**Table of mean nearest-neighbour distance, formation energy and maximum zone-centre phonon frequency without LO shift for crystals that contain titanium**

This page collects calculated mean nearest-neighbour distance, formation energy and maximum zone-centre phonon frequency without LO shift for 12 crystals that contain titanium. The calculations were carried out in SevenNet at the SevenNet-l3i5+D3(BJ) level. No calculation is needed for the mean atomic mass, which is given by the formula.

| crystal | mean nearest-neighbour distance (Å) | formation energy (eV/atom) | mean atomic mass (u) | max. phonon at Γ, no LO shift (cm⁻¹) |
|---|---|---|---|---|
| BaTiO3 (P4mm) | 2.099 | -3.1815 | 46.64 | 531.5 |
| Ti3CO8 (R3m) | 1.623 | -2.3502 | 23.63 | 1192.5 |
| TiSnSe3S (P3m1) | 2.597 | -0.7773 | 72.59 | 310.3 |
| Ti2SN2 (Cmc2_1) | 1.972 | -1.2782 | 31.16 | 730.2 |
| PbTiO3 (P4mm) | 2.008 | -2.3696 | 60.61 | 653.5 |
| HfTiPb2O6 (P4/mmm) | 2.151 | -2.4696 | 73.68 | 745.2 |
| Ti2SiGeO8 (I-4m2) | 1.740 | -2.5422 | 27.04 | 955.9 |
| HfTiPb2O6 (Fm-3m) | 2.155 | -2.4817 | 73.68 | 825.5 |
| SrCaTiSnO6 (P4mm) | 2.096 | -2.7206 | 39.03 | 774.3 |
| BaCaTi2O6 (Imm2) | 2.052 | -3.1669 | 36.91 | 783.8 |
| Ti2NiPtGe2 (P-4m2) | 2.455 | -0.8086 | 82.46 | 290.6 |
| TiSi4C5 (R3m) | 1.895 | -0.2332 | 22.03 | 846.0 |

The highest maximum zone-centre phonon frequency without LO shift in the table is found for Ti3CO8 (1192.5 cm⁻¹), the lowest for Ti2NiPtGe2 (290.6 cm⁻¹). Crystals with a higher maximum zone-centre phonon frequency without LO shift tend to have a smaller mean nearest-neighbour distance. An exception is found for HfTiPb2O6 (Fm-3m) and PbTiO3: the maximum zone-centre phonon frequency without LO shift of HfTiPb2O6 (Fm-3m) is higher (825.5 cm⁻¹ against 653.5 cm⁻¹), yet its mean nearest-neighbour distance is larger (2.155 Å against 2.008 Å). A mean maximum zone-centre phonon frequency without LO shift of 807.8 cm⁻¹ is found for the 8 crystals that contain oxygen, compared with 544.3 cm⁻¹ for the rest.